### Comparing crystals that contain cadmium by density and volume per atom

This page gives calculated density and volume per atom for 7 crystals that contain cadmium. The calculations were done in GPAW at the PBE level. The mean atomic mass in the table comes straight from the formula, not from the calculations.

| crystal | structure | density (g/cm³) | mean atomic mass (u) | volume per atom (Å³) |
|---|---|---|---|---|
| CdO | rock salt | 7.89 | 64.2 | 13.51 |
| CdO | wurtzite | 6.34 | 64.2 | 16.81 |
| CdTe | zinc blende | 5.54 | 120.0 | 35.98 |
| CdSe | zinc blende | 5.37 | 95.7 | 29.58 |
| CdSe | wurtzite | 5.36 | 95.7 | 29.65 |
| RbCdF3 | cubic perovskite | 4.76 | 51.0 | 17.77 |
| CdS | zinc blende | 4.63 | 72.2 | 25.91 |

CdTe comes out with the largest volume per atom, at 35.98 Å³, while CdO (rock salt) has the smallest volume per atom, at 13.51 Å³. There is a rough trend that the volume per atom is larger where the mean atomic mass is higher. CdO (rock salt) and RbCdF3 do not follow this. The mean atomic mass of CdO (rock salt) is higher (64.2 u versus 51.0 u), but its volume per atom of 13.51 Å³ is smaller than the 17.77 Å³ of RbCdF3. The mean volume per atom is 30.49 Å³ for the 3 crystals that have the zinc-blende structure and 19.43 Å³ for all other crystals in the table.

Volumes from PBE are usually slightly larger than measured, and the densities are correspondingly slightly low.